For 10 point defects in crystals that contain gallium, the distance to the site's neighbours and change in volume per atom were calculated with r2SCAN using VASP, and the results are collected in the table.

\begin{tabular}{lrrrr}
\hline
crystal & crystal structure & defect & mean distance to neighbours (Å) & change in volume (\%) \\
\hline
GaInSbP & Pmm2 & 25\% Hf & 2.6555 & 0.0 \\
AlGa2SbAs2 & P3m1 & Te-doped, cell of 24 atoms & 2.7479 & 3.3 \\
GaAlN2 & R-3m & 6.25\% Ge & 2.1014 & 0.7 \\
AlGaCu2O4 & P-3m1 & 25\% Mg & 1.9986 & 2.6 \\
Ga3SbAs2 & P3m1 & Sn-doped, cell of 36 atoms & 2.5768 & -0.3 \\
AlGa4Sb5 & Imm2 & 25\% Ge & 2.7333 & 2.2 \\
Nb3Ga2 & P4/mbm & Sc-doped, cell of 30 atoms & 2.7295 & 0.8 \\
Ti3Ga & P6\_3/mmc & Pb-doped, cell of 24 atoms & 2.9138 & 2.4 \\
GaSb & zinc blende & 12.5\% Cd & 2.7369 & 2.0 \\
Ga2PN & P3m1 & S-doped, cell of 32 atoms & 2.4058 & 4.2 \\
\hline
\end{tabular}

The values did not reveal any clear link between the distance to the site's neighbours and the change in volume per atom. S-doped Ga2PN gave the largest change in volume per atom of all the crystals listed (4.2 %), and Sn-doped Ga3SbAs2 gave the smallest change in volume per atom (−0.3 %).